The band gap and mean nearest-neighbour distance of 12 crystals of space group P3m1 that contain tellurium were computed at the SCAN level with VASP 6.6.1. The table below collects the results. The mean atomic mass required no calculation. It was determined from the formula of each crystal.

```
crystal	mean atomic mass (u)	band gap (eV)	mean nearest-neighbour distance (Å)
Pb4Te3Se	161.32	1.256	3.051
Pb2TeS	143.51	0.617	2.970
Hg2TeS	140.21	0.000	2.623
Cd4Te3Se	113.93	0.671	2.759
ZnCdTe2	108.25	1.063	2.685
MgCd2Te3	105.32	1.409	2.809
Cd2TeS	96.12	0.365	2.616
MgZnTe2	86.22	1.695	2.678
MgCdTeS	74.09	1.104	2.552
Zn2TeS	72.60	0.661	2.411
Mg4Te3Se	69.87	2.577	2.702
Mg2TeS	52.07	2.080	2.532
```

Of all entries, the mean nearest-neighbour distance of Pb4Te3Se was largest (3.051 Å), and that of Zn2TeS was smallest (2.411 Å). Crystals with a larger mean nearest-neighbour distance mostly had a higher mean atomic mass as well.

Against this tendency, the mean atomic mass of Mg4Te3Se (69.87 u) was lower than that of Cd2TeS (96.12 u), even though its mean nearest-neighbour distance was larger (2.702 Å against 2.616 Å). For Zn2TeS 2.411 Å, Cd2TeS 2.616 Å, Hg2TeS 2.623 Å, in which one element moved down its group, the mean nearest-neighbour distance went up at every step.